# Computed values: densities of states near the Fermi level of crystals of three elements

Calculations with r2SCAN in the unnamed plane-wave code gave the densities of states near the Fermi level of 16 crystals of three elements. These values are collected in the table. Before these calculations, the structures had been relaxed with PBE. The mean atomic mass comes from the formula alone. No calculation is needed for it.

```
crystal,mean atomic mass (u),DOS within 0.2 eV of the Fermi level (states/eV per atom)
Cr6FeNi (Pm-3),53,1.06
HfFeGe (P-62m),102,0.72
NbTeO (Cmmm),79,0.64
Mg3Cu2O5 (Immm),28,0.51
CrCoSi2 (P2_1),42,0.48
ZnNiSn8 (C222),107,0.46
NbWMo2 (Cmm2),117,0.45
LaSiGe (I-4m2),80,0.41
Ba3Al2Si2 (Immm),75,0.41
Hf3TiN4 (C2/m),80,0.37
Ti2AlC (P6_3/mmc),34,0.32
Ta3Mo3N4 (P4mm),89,0.31
PtTeSe (P3m1),134,0.28
TaNb3N4 (Pm),64,0.27
CoNi2Si6 (I4/mmm),38,0.14
Ga2SbAs3 (Imm2),81,0.13
```

For Cr6FeNi, the density of states near the Fermi level is 1.06 states/eV per atom. No other crystal here reaches that. At the other end stands Ga2SbAs3, with 0.13 states/eV per atom. The density of states near the Fermi level and the mean atomic mass are not clearly related here.